Maximum zone-centre phonon frequency without LO shift and longitudinal speed of sound of crystals of space group Pmm2: calculated values

Calculations with MACE-MPA-0 in MACE 0.3.16 provided the maximum zone-centre phonon frequency without LO shift and longitudinal speed of sound of the 15 crystals of space group Pmm2 collected in the following table.

| crystal | max. phonon at Γ, no LO shift (cm⁻¹) | longitudinal speed of sound (km/s) |
|---|---|---|
| Ag12Sn3Sb | 130.2 | 3.10 |
| Cu6Ag6Sn3Sb | 162.2 | 3.35 |
| NiCu5Sn2 | 202.1 | 4.33 |
| Cu3Ir | 222.6 | 4.48 |
| AlGaSbP | 381.4 | 5.14 |
| GaIn5N6 | 600.2 | 5.36 |
| MnFe2Ni5Pd4 | 243.2 | 5.47 |
| MnCoNi5Os | 241.8 | 5.70 |
| RbLiTa2O6 | 826.2 | 5.72 |
| BaZr2PbO6 | 690.5 | 5.76 |
| Al3In3AsP5 | 418.7 | 5.86 |
| Ca2ScNbO6 | 763.8 | 5.90 |
| ScInN2 | 569.6 | 6.96 |
| Zr2HfTiN4 | 522.1 | 7.24 |
| HfTiNb2N4 | 606.9 | 7.57 |

Of all the entries, RbLiTa2O6 shows the highest maximum zone-centre phonon frequency without LO shift (826.2 cm⁻¹), while Ag12Sn3Sb shows the lowest maximum zone-centre phonon frequency without LO shift (130.2 cm⁻¹). A higher maximum zone-centre phonon frequency without LO shift is, for the most part, accompanied by a higher longitudinal speed of sound. A counterexample is provided by RbLiTa2O6 and Zr2HfTiN4. With a maximum zone-centre phonon frequency without LO shift of 826.2 cm⁻¹, RbLiTa2O6 exceeds the 522.1 cm⁻¹ of Zr2HfTiN4 in this respect, yet its longitudinal speed of sound is lower: 5.72 km/s, as opposed to 7.24 km/s for Zr2HfTiN4. Among the crystals in the table, 3 contain oxygen. Their mean maximum zone-centre phonon frequency without LO shift is 760.2 cm⁻¹, compared with 358.4 cm⁻¹ for the remainder. The crystals GaIn5N6 and HfTiNb2N4 are almost equal in maximum zone-centre phonon frequency without LO shift (600.2 cm⁻¹ and 606.9 cm⁻¹) but distinctly different in longitudinal speed of sound (5.36 km/s and 7.57 km/s).